# Calculated minimum direct gaps for crystals that contain gallium

The minimum direct gaps of 10 crystals that contain gallium follow. They were calculated with VASP, using HSE06. A relaxation with PBE preceded these calculations. The mass column needs no calculation. The formula fixes it.

| crystal | structure | minimum direct gap (eV) | mean atomic mass (u) |
|---|---|---|---|
| Ga4In4As3P5 | Cm | 1.096 | 70 |
| TaGaC2 | P6_3mc | 1.830 | 69 |
| Cs2RbGaF6 | Fm-3m | 8.033 | 53 |
| Y3GaN4 | P3m1 | 2.186 | 49 |
| AlGaIn2N4 | Cm | 1.801 | 48 |
| Al3Ga3SbP5 | P3m1 | 0.446 | 47 |
| YGa2N3 | P3m1 | 2.318 | 45 |
| Sc2GaInN4 | Cmmm | 1.552 | 41 |
| VGaC2 | P6_3mc | 1.333 | 36 |
| AlGaBN3 | P3m1 | 4.563 | 25 |

The minimum direct gap does not predict the mean atomic mass here. No clear tendency is visible. The largest minimum direct gap belongs to Cs2RbGaF6, at 8.033 eV. The smallest minimum direct gap belongs to Al3Ga3SbP5, at 0.446 eV.